### Crystals that contain oxygen and their volume per atom, band gap on the k-point mesh and formation energy

For 11 crystals that contain oxygen, the volume per atom, band gap on the k-point mesh and formation energy were calculated with PBE+U. The calculations were run in VASP, and the results are collected in the table below. Gaps under 0.1 eV are given as zero.

| crystal | structure | volume per atom (Å³) | gap on the k-point mesh (eV) | formation energy (eV/atom) |
|---|---|---|---|---|
| Gd3BrO4 | Cmcm | 18.58 | 3.96 | -3.661 |
| Cs2Ni2Si2O7 | P-31m | 13.02 | 3.80 | -2.119 |
| TlCoAsO4 | C2/c | 18.25 | 2.23 | -1.496 |
| Ba2ErVO6 | Fm-3m | 14.26 | 1.66 | -3.226 |
| CaV2CoO7 | P2_1 | 13.77 | 1.61 | -2.358 |
| Ba2VWO6 | Fm-3m | 13.98 | 1.20 | -2.832 |
| TiVMn2O6 | P-1 | 10.54 | 0.86 | -2.587 |
| Rb2K2Ni3O6 | C2/m | 17.66 | 0.64 | -1.263 |
| Ba4MgCr5O15 | P2/m | 12.21 | 0.00 | -2.416 |
| RbCr8O16 | P-1 | 11.93 | 0.00 | -2.095 |
| MnNi6Ag6O14 | R-3 | 11.24 | 0.00 | -0.852 |

Where the band gap on the k-point mesh is larger, the volume per atom is mostly larger too. The tendency does not hold for Cs2Ni2Si2O7 and Rb2K2Ni3O6: Cs2Ni2Si2O7 has the larger band gap on the k-point mesh, 3.80 eV against 0.64 eV, but a smaller volume per atom, 13.02 Å³ against 17.66 Å³. TiVMn2O6 and Ba4MgCr5O15 form a second exception. TiVMn2O6 has the larger band gap on the k-point mesh of the two, at 0.86 eV against 0.00 eV. Its volume per atom, however, is smaller than that of Ba4MgCr5O15, at 10.54 Å³ against 12.21 Å³.